For 13 films with (001) faces, band gap, ionisation energy and electron affinity were calculated with SCAN in VASP 6.6.1. The table sums up what came out. Before these calculations, the structures were relaxed with a different method, PBEsol.

| crystal | crystal structure | film | band gap (eV) | ionisation energy (eV) | electron affinity (eV) |
|---|---|---|---|---|---|
| SnTe(001) | rock salt | 15.7 Å | 0.20 | 4.04 | 3.84 |
| TaAlTeO3(001) | – | 10 Å, Te at the surface | 0.23 | 4.56 | 4.33 |
| Cd2P3I(001) | C2/c | 7.4 Å | 0.34 | 4.90 | 4.56 |
| PtP2(001) | Pa-3 | 5.7 Å | 0.63 | 5.62 | 4.98 |
| KF(001) | rock salt | 15.9 Å | 6.07 | 6.40 | 0.33 |
| SnO2(001) | rutile | 8.0 Å | 0.99 | 6.82 | 5.83 |
| TiO2(001) | Pnma | 9.0 Å | 3.01 | 6.92 | 3.91 |
| NaCl(001) | rock salt | 14.0 Å | 5.91 | 7.06 | 1.15 |
| NaF(001) | rock salt | 9.3 Å | 6.55 | 7.23 | 0.68 |
| ZrO2(001) | P2_1/c | 10.4 Å | 3.99 | 7.35 | 3.36 |
| Na2SO4(001) | Fddd | 15.4 Å | 5.57 | 7.40 | 1.83 |
| GeO2(001) | rutile | 8.7 Å | 1.07 | 7.45 | 6.38 |
| Ti3SO5(001) | – | 14 Å, S at the surface | 2.31 | 7.49 | 5.18 |

The largest band gap in the table belongs to NaF(001), at 6.55 eV, and the smallest to SnTe(001), at 0.20 eV. Sorting by band gap mostly sorts by electron affinity in reverse: crystals with a larger band gap generally show a smaller electron affinity.

The trend breaks for GeO2(001) and SnTe(001). With 1.07 eV against 0.20 eV, the band gap of GeO2(001) is larger, while its electron affinity of 6.38 eV is larger than the 3.84 eV of SnTe(001). Averaged over the 3 crystals that contain sodium, the band gap is 6.01 eV. The others average 1.88 eV.